## Overview of maximum atomic spin moments in crystals that contain chlorine

This table collects 12 crystals that contain chlorine. Their maximum atomic spin moments were calculated with SIESTA at the LDA level. We started from structures that had been relaxed with rev-vdW-DF2. No calculation was needed for the mean atomic mass, because it is set by the formula of each crystal.

```
crystal     structure  mean atomic mass (u)  max. spin moment of an atom (μB)
TiCrCl6            R3                    39                               3.1
CrCl3          P3_212                    40                               2.9
FeNiCl4          C2/m                    43                               3.5
MnBeAsCl           Cm                    44                               4.2
CuCl2            C2/m                    45                               0.0
Ni2BrCl3         C2/m                    51                               1.4
VCrAs2Cl2       P-6m2                    54                               0.6
Cr2Br3Cl3          R3                    56                               3.0
CrFeBr3Cl3         R3                    57                               3.7
CrNiBr3Cl3         R3                    57                               2.7
CrCoBr3Cl3         R3                    57                               2.8
MnNiI2Cl2          Cm                    73                               4.4
```

The largest maximum atomic spin moment in this set belongs to MnNiI2Cl2 (4.4 μB). The smallest belongs to CuCl2 (0.0 μB). If you compare maximum atomic spin moment with mean atomic mass row by row, no consistent trend shows up.